### Point defects in crystals that contain titanium: maximum atomic spin moment and distance to the site's neighbours

We calculated the maximum atomic spin moment and distance to the site's neighbours of 15 point defects in crystals that contain titanium with PBEsol in Quantum ESPRESSO, and the table summarizes the results.

```json
[
  {"crystal": "TiCo2Sn", "crystal structure": "Heusler", "defect": "25% Mo", "max. spin moment of an atom (μB)": 1.07, "mean distance to neighbours (Å)": 2.602},
  {"crystal": "TiVFe2", "crystal structure": "P4/mmm", "defect": "12.5% Sc, +1% biaxial strain in the (001) plane", "max. spin moment of an atom (μB)": 0.53, "mean distance to neighbours (Å)": 2.597},
  {"crystal": "ZrHfTi2O8", "crystal structure": "Cmm2", "defect": "12.5% P", "max. spin moment of an atom (μB)": 0.34, "mean distance to neighbours (Å)": 2.563},
  {"crystal": "TiSi3O8", "crystal structure": "Immm", "defect": "As-doped, cell of 36 atoms", "max. spin moment of an atom (μB)": 0.28, "mean distance to neighbours (Å)": 2.331},
  {"crystal": "Ba2TiPbO6", "crystal structure": "Fm-3m", "defect": "N-doped, cell of 30 atoms", "max. spin moment of an atom (μB)": 0.61, "mean distance to neighbours (Å)": 2.097},
  {"crystal": "Li2Ti6O13", "crystal structure": "C2/m", "defect": "3.85% N", "max. spin moment of an atom (μB)": 0.43, "mean distance to neighbours (Å)": 2.085},
  {"crystal": "La2TiZnO6", "crystal structure": "R-3", "defect": "Hf-doped, cell of 30 atoms", "max. spin moment of an atom (μB)": 0.31, "mean distance to neighbours (Å)": 2.072},
  {"crystal": "ZrTiO4", "crystal structure": "I-4m2", "defect": "Sc-doped, −1% biaxial strain in the (001) plane, cell of 30 atoms", "max. spin moment of an atom (μB)": 0.19, "mean distance to neighbours (Å)": 2.071},
  {"crystal": "TiFeH2", "crystal structure": "Cmmm", "defect": "25% Al", "max. spin moment of an atom (μB)": 1.02, "mean distance to neighbours (Å)": 2.059},
  {"crystal": "Sr2ZrTiO6", "crystal structure": "I4/m", "defect": "N-doped, cell of 30 atoms", "max. spin moment of an atom (μB)": 0.50, "mean distance to neighbours (Å)": 2.054},
  {"crystal": "TiMnO3", "crystal structure": "R3c", "defect": "Cr-doped, cell of 40 atoms", "max. spin moment of an atom (μB)": 3.73, "mean distance to neighbours (Å)": 1.994},
  {"crystal": "Ti3GeO8", "crystal structure": "C222", "defect": "4.17% N", "max. spin moment of an atom (μB)": 0.50, "mean distance to neighbours (Å)": 1.972},
  {"crystal": "KLaTi2O6", "crystal structure": "P4/mmm", "defect": "16.7% N", "max. spin moment of an atom (μB)": 0.54, "mean distance to neighbours (Å)": 1.946},
  {"crystal": "Ba2ZrTiO6", "crystal structure": "P4mm", "defect": "N-doped, cell of 40 atoms", "max. spin moment of an atom (μB)": 0.50, "mean distance to neighbours (Å)": 1.902},
  {"crystal": "TiP2O7", "crystal structure": "Pa-3", "defect": "Ge-doped, cell of 40 atoms", "max. spin moment of an atom (μB)": 0.05, "mean distance to neighbours (Å)": 1.726}
]
```

The distance to the site's neighbours is largest for TiCo2Sn with 25% Mo (2.602 Å) and smallest for Ge-doped TiP2O7 (1.726 Å). For this set of crystals, the distance to the site's neighbours does not follow the maximum atomic spin moment in any obvious way. With maximum atomic spin moments of 0.53 μB and 0.54 μB, TiVFe2 with 12.5% Sc and KLaTi2O6 with 16.7% N are hardly different in this respect. Their distances to the site's neighbours, 2.597 Å and 1.946 Å, are clearly apart.